Density, maximum zone-centre phonon frequency without LO shift and mean nearest-neighbour distance for elemental crystals: calculated values

The table below lists density, maximum zone-centre phonon frequency without LO shift and mean nearest-neighbour distance for 7 elemental crystals, all calculated with LAK in VASP.

| crystal | structure | density (g/cm³) | max. phonon at Γ, no LO shift (cm⁻¹) | mean nearest-neighbour distance (Å) |
|---|---|---|---|---|
| Si | diamond | 2.290 | 518.13 | 2.3648 |
| Si | I4_1/amd | 3.121 | 341.24 | 2.4634 |
| Mg | hcp | 1.810 | 271.15 | 3.1495 |
| C | diamond | 3.483 | 1340.67 | 1.5494 |
| Ge | diamond | 4.965 | 295.94 | 2.5082 |
| Sn | diamond | 5.178 | 180.03 | 2.9133 |
| Ge | P6_3/mmc | 4.970 | 292.34 | 2.5032 |

If you compare crystals two at a time, the one with the higher maximum zone-centre phonon frequency without LO shift mostly has the smaller mean nearest-neighbour distance. Look at Mg and Sn to see that the rule is not strict: Mg has a higher maximum zone-centre phonon frequency without LO shift (271.15 cm⁻¹ against 180.03 cm⁻¹), but a larger mean nearest-neighbour distance (3.1495 Å against 2.9133 Å). Of all entries, Mg has the largest mean nearest-neighbour distance, at 3.1495 Å, and C the smallest, at 1.5494 Å.